Calculated minimum direct gaps of crystals that contain boron

The table below gives the minimum direct gaps of 15 crystals that contain boron, calculated with PBE0 in VASP. All structures had first been relaxed with PBEsol, and the calculations were made on those. The mean atomic mass in the table is not a result of the calculations. It follows directly from the formula.

| crystal | structure | mean atomic mass (u) | minimum direct gap (eV) |
|---|---|---|---|
| BN | wurtzite | 12.41 | 10.727 |
| AlBO3 | R-3c | 17.16 | 8.777 |
| BP | zinc blende | 20.89 | 5.069 |
| BAs | zinc blende | 42.87 | 4.860 |
| In2B3N5 | C2 | 33.21 | 4.462 |
| BP | wurtzite | 20.89 | 4.342 |
| InBN2 | I-42d | 38.41 | 3.827 |
| Ga2InB2N5 | I-4m2 | 34.59 | 3.671 |
| Sc3BN4 | Pm | 25.21 | 2.735 |
| InBN2 | P3m1 | 38.41 | 2.627 |
| B2SbAs | P-4m2 | 54.58 | 2.181 |
| B2Te5 | I4/m | 94.23 | 2.055 |
| Ga2InB2P5 | I-4m2 | 43.08 | 1.890 |
| In3BN4 | Pm | 51.41 | 1.789 |
| InBPN | P3m1 | 42.65 | 1.406 |

At 10.727 eV, the minimum direct gap of BN is the largest in the table. That of InBPN, at 1.406 eV, is the smallest. The mean atomic mass and the minimum direct gap tend to move in opposite directions: crystals with a higher mean atomic mass mostly show a smaller minimum direct gap. This does not hold for BAs and Sc3BN4. The mean atomic mass of BAs is higher, at 42.87 u against 25.21 u, but its minimum direct gap is larger, at 4.860 eV against 2.735 eV. The tendency does not hold for B2SbAs and InBPN either. Of these two, B2SbAs has the higher mean atomic mass (54.58 u versus 42.65 u), and yet its minimum direct gap of 2.181 eV is larger than that of InBPN, which is 1.406 eV.